Results for crystals that contain chromium: degree of spin polarisation near the Fermi level and Fermi velocity

This memo collects calculated degree of spin polarisation near the Fermi level and Fermi velocity for 9 crystals that contain chromium. The calculations were run with rSCAN in VASP. All calculations used structures that had been relaxed beforehand with PBEsol. Unlike the other columns, the mean atomic mass comes from the formula alone, not from the calculations.

```
crystal,degree of spin polarisation (%),mean Fermi velocity (×10⁵ m/s),mean atomic mass (u)
CrAs (NiAs type),41.60,4.9,63.5
CrAgTe2 (P-3m1),63.42,4.3,103.8
CrMoN2 (P-6m2),58.13,2.6,44.0
HfCrNO (R3m),98.13,3.0,65.1
CrCuTe2 (P-3m1),68.23,4.6,92.7
CrSb (NiAs type),51.19,5.5,86.9
HfCrCN (R3m),57.73,4.0,64.1
CrAuTe2 (P-3m1),35.19,5.6,126.0
TaCrC2 (R-3m),29.84,5.1,64.2
```

At the upper end of the degree of spin polarisation near the Fermi level values is HfCrNO, with 98.13 %. At the lower end is TaCrC2, with 29.84 %. In most cases, a higher degree of spin polarisation near the Fermi level goes together with a lower Fermi velocity. Compare CrCuTe2 and CrMoN2: the degree of spin polarisation near the Fermi level is higher for CrCuTe2 (68.23 % as opposed to 58.13 %), yet the Fermi velocity of CrCuTe2 is higher, at 4.6 ×10⁵ m/s against 2.6 ×10⁵ m/s. The degree of spin polarisation near the Fermi level of CrMoN2 (58.13 %) is close to that of HfCrCN (57.73 %), but the Fermi velocity is clearly different, at 2.6 ×10⁵ m/s against 4.0 ×10⁵ m/s. The series CrCuTe2 68.23 %, CrAgTe2 63.42 %, CrAuTe2 35.19 % replaces one element by the next one down its group. The degree of spin polarisation near the Fermi level decreases at every step. The 3 crystals that contain nitrogen have a mean degree of spin polarisation near the Fermi level of 71.33 %. For the others, the mean is 48.24 %.